For 16 crystals that contain iron we calculated the net spin moments per atom with PBEsol in GPAW, and the table collects those values. Before these calculations, the crystal structures had already been relaxed with PBE. Unlike the other values, the mean atomic mass doesn't come from a calculation. The formula fixes it.

| crystal | structure | mean atomic mass (u) | net moment per atom (μB) |
|---|---|---|---|
| Fe3Pt3SbAs2 | P-62m | 114 | 0.919 |
| FeCuIr4Se8 | F-43m | 109 | 0.289 |
| Fe5Pt2Os | Cmmm | 107 | 1.423 |
| In2Fe | Fmmm | 95 | 0.000 |
| FeNi2Pt | P2/m | 92 | 1.136 |
| KFeTe2 | C2/c | 88 | 0.000 |
| Fe8Te6SeS | Amm2 | 83 | 0.913 |
| Fe2CoNi | P-6m2 | 57 | 1.775 |
| FeNi | P4mm | 57 | 1.595 |
| Fe5Ni | P-3m1 | 56 | 2.227 |
| CrFe | CsCl type | 54 | 0.927 |
| CaFe4HgO8 | R3m | 42 | 0.546 |
| FeNiO2 | Fd-3m | 37 | 1.495 |
| CaZnFe4O8 | R3m | 33 | 0.568 |
| NaFeO2 | C2/m | 28 | 0.000 |
| Li2CrFeO4 | I-4m2 | 23 | 0.884 |

So two crystals can match in mean atomic mass and still differ in net spin moment per atom: FeCuIr4Se8 and Fe5Pt2Os have 109 u and 107 u, but 0.289 μB and 1.423 μB. Knowing the mean atomic mass of a crystal in this table doesn't really tell you much about its net spin moment per atom. Averaged over the 5 crystals that contain nickel, the net spin moment per atom is 1.646 μB, while the others come to 0.588 μB.